The volume per atom, shortest interatomic distance and band gap of 15 crystals that contain hafnium, calculated at the PBEsol level with the unnamed code, are listed in the table.

```
crystal         structure  volume per atom (Å³)  shortest distance (Å)  band gap (eV)
HfSiO4           I4_1/amd                  10.8                   1.63            5.4
SrHfO3             I4/mcm                  13.5                   2.07            4.1
HfO2               P2_1/c                  11.4                   2.04            4.0
SrHfO3   cubic perovskite                  13.8                   2.05            3.7
HfO2                 Pnma                   9.8                   2.12            3.3
Cs2HfI6             Fm-3m                  42.5                   2.83            2.0
HfS2               rutile                  22.1                   2.49            0.3
SrHfN2               R-3m                  14.0                   2.25            0.2
HfSi                 Pnma                  16.7                   2.45            0.0
HfC             rock salt                  12.2                   2.30            0.0
HfN             rock salt                  11.4                   2.25            0.0
HfRu            CsCl type                  16.5                   2.78            0.0
HfGe2                Cmcm                  17.4                   2.60            0.0
HfGe2            fluorite                  21.4                   2.75            0.0
Hf2PbC           P6_3/mmc                  17.6                   2.27            0.0
```

The mean band gap is 4.1 eV for the 5 members that contain oxygen and 0.2 eV for the remainder of the set. A broad inverse correlation between shortest interatomic distance and band gap is observed, with a larger shortest interatomic distance mostly going together with a smaller band gap.

An exception is provided by Cs2HfI6 and HfC: Cs2HfI6 has the larger shortest interatomic distance (2.83 Å against 2.30 Å), yet its band gap is larger (2.0 eV against 0.0 eV). HfS2 and HfN do not follow the tendency either. With 2.49 Å against 2.25 Å, the shortest interatomic distance of HfS2 is larger, but its band gap is larger (0.3 eV against 0.0 eV).